Computed minimum direct gap and ionisation energy of sheets that contain tellurium

The table below lists the minimum direct gap and ionisation energy of 12 sheets that contain tellurium, all calculated with r2SCAN in VASP 6.6.1. Before these calculations, the structures had been relaxed with a different method, r2SCAN+D3(BJ).

```
crystal                          form  minimum direct gap (eV)  ionisation energy (eV)
GaIn5Te3Se3              single layer                     1.97                    5.84
Ga4TeSe3                     2 layers                     1.73                    5.40
Bi2Te2Se                 single layer                     1.48                    5.63
WMoTe4                   single layer                     1.17                    4.94
Bi2Sb4Te3Se6             single layer                     1.16                    5.61
Bi2TeSe2      turned 180°, Se over Te                     1.16                    5.84
Bi2Te2S                      2 layers                     0.93                    5.42
AsPTe3                       2 layers                     0.71                    4.58
BiSb5Te9                     2 layers                     0.66                    4.90
BiSbTe2Se                    3 layers                     0.55                    5.02
Sb4Te5Se                     2 layers                     0.55                    4.86
Sb2Te3                       3 layers                     0.49                    4.74
```

If we compare the ionisation energy with the minimum direct gap, we find that the two rise together for the most part. The tendency does not always hold. For Bi2TeSe2 the ionisation energy is 5.84 eV, for Ga4TeSe3 it is 5.40 eV. The minimum direct gap of Bi2TeSe2 is 1.16 eV, which is smaller than the 1.73 eV of Ga4TeSe3. Ga4TeSe3 and Bi2Te2S have nearly the same ionisation energy, 5.40 eV and 5.42 eV, yet their minimum direct gaps differ clearly: 1.73 eV against 0.93 eV.